Listed below are 6 films with (110) faces, each with its electron affinity, ionisation energy and minimum direct gap as calculated with PBE+D3(BJ) in SIESTA. Structural relaxation preceded these calculations and was done with PBE.

```
crystal         crystal structure    film  electron affinity (eV)  ionisation energy (eV)  minimum direct gap (eV)
Mg3ZnO4(110)               P4/mmm  10.7 Å                   2.228                     4.8                     2.96
LiPN2(110)                  I-42d   6.4 Å                   2.958                     5.9                     3.21
Ga2O3(110)                   C2/m  12.0 Å                   4.969                     6.8                     1.80
InAs(110)             zinc blende   6.6 Å                   4.269                     4.9                     0.94
InCuSe2(110)                I-42d   6.2 Å                   4.239                     5.1                     1.10
CsRbSnBr6(110)              F-43m   7.9 Å                   4.693                     6.4                     1.67
```

The electron affinity ranges from 2.228 eV for Mg3ZnO4(110) to 4.969 eV for Ga2O3(110). Where the electron affinity is larger, the ionisation energy is usually higher too. Against this tendency, InAs(110) has a larger electron affinity than LiPN2(110) (4.269 eV against 2.958 eV) but a lower ionisation energy (4.9 eV against 5.9 eV).